The table lists substitution energy and gap between filled and empty levels for 11 point defects in crystals that contain niobium. All values were calculated with r2SCAN in the unnamed plane-wave code.

```
crystal    crystal structure                             defect  substitution energy (eV)  gap between filled and empty levels (eV)
ScNbO4                  P2/c          Y-doped, cell of 24 atoms                    -0.172                                       4.0
Ca2NbBiO6               Amm2         Sr-doped, cell of 40 atoms                    -0.031                                       3.5
KNbO3                    R3m         Ta-doped, cell of 45 atoms                    -0.705                                       2.7
TaNbO5                  P2/m          V-doped, cell of 28 atoms                     2.810                                       1.8
LiNbO2              P6_3/mmc          V-doped, cell of 32 atoms                     0.321                                       1.5
NbBr2O                     –  In-doped, sheet, cell of 32 atoms                     2.685                                       0.7
NbInO4                  P2/c         Si-doped, cell of 24 atoms                     0.210                                       0.1
TaNbN2                Cmc2_1         Mo-doped, cell of 32 atoms                     1.541                                       0.0
NbVO5                     Cm         Sn-doped, cell of 28 atoms                     6.493                                       0.0
MgTaNbO6             P-42_1m         Zr-doped, cell of 36 atoms                     0.445                                       0.0
LiNb3O8                 Cmcm         Pt-doped, cell of 48 atoms                     5.168                                       0.0
```

Substitution energy and gap between filled and empty levels tend to move in opposite directions. Where the substitution energy is higher, the gap between filled and empty levels is mostly smaller. V-doped TaNbO5 goes against this. Its substitution energy is higher than that of Si-doped NbInO4, 2.810 eV against 0.210 eV. Yet its gap between filled and empty levels is larger: 1.8 eV against 0.1 eV. The highest substitution energy belongs to Sn-doped NbVO5 (6.493 eV). The lowest substitution energy belongs to Ta-doped KNbO3 (-0.705 eV). Neutral defects are considered. Atoms are exchanged with the pure elements when the energies are computed.